## Films with (110) faces that contain selenium: surface energy, band gap and work function

Using GPAW with PBEsol, we calculated the surface energy, band gap and work function of 6 films with (110) faces that contain selenium. The table summarises these values.

| crystal | crystal structure | film | surface energy (J/m²) | band gap (eV) | work function (eV) |
|---|---|---|---|---|---|
| Cs2PdPt2Se4(110) | Fmmm | 11.4 Å | 0.815 | 0.000 | 4.07 |
| SnSe(110) | rock salt | 14.9 Å | 0.441 | 0.000 | 4.14 |
| CdSnSe2(110) | P4/mmm | 11.6 Å | 0.279 | 0.000 | 4.29 |
| GeSe2(110) | Pa-3 | 7.2 Å | 0.273 | 0.000 | 4.81 |
| TeSe(110) | P4/mmm | 8.6 Å | 0.221 | 0.000 | 4.48 |
| Cu4SeO(110) | P-43m | 9.9 Å | 0.172 | 0.000 | 5.13 |

Among these crystals, Cs2PdPt2Se4(110) has the highest surface energy, at 0.815 J/m², and Cu4SeO(110) the lowest surface energy, at 0.172 J/m². Crystals with a higher surface energy mostly have a smaller work function, although this is a tendency rather than a strict rule. An exception appears with GeSe2(110) and TeSe(110). The work function of GeSe2(110) is larger (4.81 eV, against 4.48 eV for TeSe(110)), even though GeSe2(110) has the higher surface energy (0.273 J/m², against 0.221 J/m²).